Calculated values (r2SCAN, the unnamed code) of the volume per atom, elastic constant C12, maximum zone-centre phonon frequency without LO shift and band gap are listed for 10 crystals that contain oxygen.

| crystal | volume per atom (Å³) | C12 (GPa) | max. phonon at Γ, no LO shift (cm⁻¹) | band gap (eV) |
|---|---|---|---|---|
| KBiO2 (R-3m) | 17.42 | 52.72 | 403.6 | 1.2 |
| K4TaSbO6 (P3) | 17.14 | 40.82 | 804.9 | 3.5 |
| WO3 (P6/mmm) | 14.93 | 96.14 | 987.7 | 1.0 |
| Ba3ZrHf2O9 (P-3m1) | 14.67 | 95.33 | 790.9 | 4.0 |
| ReO3 (ReO3 type) | 13.15 | 54.69 | 709.3 | 0.0 |
| BaTiO3 (cubic perovskite) | 12.74 | 113.68 | 470.2 | 2.2 |
| KLaTi2O6 (Fm-3m) | 11.88 | 116.21 | 843.0 | 2.2 |
| MgAlInO4 (R3m) | 11.13 | 137.08 | 724.0 | 3.3 |
| TaGaO4 (I4_1/amd) | 11.03 | 124.74 | 947.5 | 4.2 |
| ScGa3O6 (R3) | 10.14 | 180.65 | 682.6 | 4.1 |

Elastic constant C12 and volume per atom mostly run opposite: a higher elastic constant C12 usually means a smaller volume per atom. WO3 and ReO3 go against this. WO3 has the higher elastic constant C12 (96.14 GPa against 54.69 GPa), yet its volume per atom is larger: 14.93 Å³ against 13.15 Å³.